**A table of minimum optical phonon frequency, refractive index and volume per atom for crystals that contain oxygen**

Here we look at 8 crystals that contain oxygen. Their minimum optical phonon frequency, refractive index and volume per atom were calculated with r2SCAN, using the unnamed code, and are given in the table.

| crystal | structure | min. optical phonon at Γ (cm⁻¹) | long-wavelength refractive index | volume per atom (Å³) |
|---|---|---|---|---|
| GaHO2 | Pmn2_1 | 158 | 1.91 | 7.88 |
| ZnSiO3 | R-3 | 147 | 1.88 | 8.96 |
| YAl3O6 | R3 | 165 | 1.87 | 9.60 |
| Hf3TiO8 | P-43m | 101 | 2.25 | 10.72 |
| ZrHfSi2O8 | Cm | 118 | 1.89 | 11.62 |
| La2MgTiO6 | R-3 | −28 | 2.20 | 12.14 |
| NbSbO4 | Pnna | −40 | 2.35 | 13.81 |
| CrPb2O5 | C2/m | 40 | 2.22 | 16.24 |

Of all the crystals in the table, CrPb2O5 has the largest volume per atom (16.24 Å³) and GaHO2 the smallest (7.88 Å³). Crystals with a larger volume per atom mostly have a lower minimum optical phonon frequency. YAl3O6 and GaHO2 depart from this pattern. The volume per atom is larger for YAl3O6 (9.60 Å³) than for GaHO2 (7.88 Å³), yet the minimum optical phonon frequency of YAl3O6, at 165 cm⁻¹, is higher than the 158 cm⁻¹ found for GaHO2.

Some frequencies in the table are negative. That is the usual way of listing imaginary frequencies, and it tells us the structure is not stable in this form.